For 11 crystals of space group Cmmm, the table gives the entropy at 298 K, density and linear thermal expansion coefficient at 300 K calculated with PET-OMAD-S in UPET 0.3.1.

```json
[
  {"crystal": "TaNbAl6", "entropy at 298 K (J/(K·mol of atoms))": 24, "density (g/cm³)": 5.79, "linear thermal expansion at 300 K (×10⁻⁶/K)": 13.2},
  {"crystal": "Al3Ni5", "entropy at 298 K (J/(K·mol of atoms))": 25, "density (g/cm³)": 6.87, "linear thermal expansion at 300 K (×10⁻⁶/K)": 11.4},
  {"crystal": "ZrHfNi4Si4", "entropy at 298 K (J/(K·mol of atoms))": 26, "density (g/cm³)": 7.68, "linear thermal expansion at 300 K (×10⁻⁶/K)": 10.2},
  {"crystal": "NbAl", "entropy at 298 K (J/(K·mol of atoms))": 26, "density (g/cm³)": 6.06, "linear thermal expansion at 300 K (×10⁻⁶/K)": 8.1},
  {"crystal": "ScHfCo4Si4", "entropy at 298 K (J/(K·mol of atoms))": 23, "density (g/cm³)": 7.25, "linear thermal expansion at 300 K (×10⁻⁶/K)": 8.1},
  {"crystal": "NbMo3", "entropy at 298 K (J/(K·mol of atoms))": 29, "density (g/cm³)": 10.00, "linear thermal expansion at 300 K (×10⁻⁶/K)": 5.3},
  {"crystal": "TaW3", "entropy at 298 K (J/(K·mol of atoms))": 35, "density (g/cm³)": 18.86, "linear thermal expansion at 300 K (×10⁻⁶/K)": 5.1},
  {"crystal": "Si2SnPbO8", "entropy at 298 K (J/(K·mol of atoms))": 16, "density (g/cm³)": 6.81, "linear thermal expansion at 300 K (×10⁻⁶/K)": 5.0},
  {"crystal": "TiSi3O8", "entropy at 298 K (J/(K·mol of atoms))": 11, "density (g/cm³)": 4.25, "linear thermal expansion at 300 K (×10⁻⁶/K)": 4.9},
  {"crystal": "Si3GeO8", "entropy at 298 K (J/(K·mol of atoms))": 10, "density (g/cm³)": 4.79, "linear thermal expansion at 300 K (×10⁻⁶/K)": 4.6},
  {"crystal": "HfSi2SnO8", "entropy at 298 K (J/(K·mol of atoms))": 15, "density (g/cm³)": 6.65, "linear thermal expansion at 300 K (×10⁻⁶/K)": 4.5}
]
```

In most cases, the crystals whose entropy at 298 K is higher also have a higher density. One exception is NbAl: its entropy at 298 K is higher than that of ScHfCo4Si4 (26 J/(K·mol of atoms) against 23 J/(K·mol of atoms)), yet its density is lower (6.06 g/cm³ against 7.25 g/cm³). Of all entries, TaW3 has the highest density, at 18.86 g/cm³, and TiSi3O8 the lowest, at 4.25 g/cm³.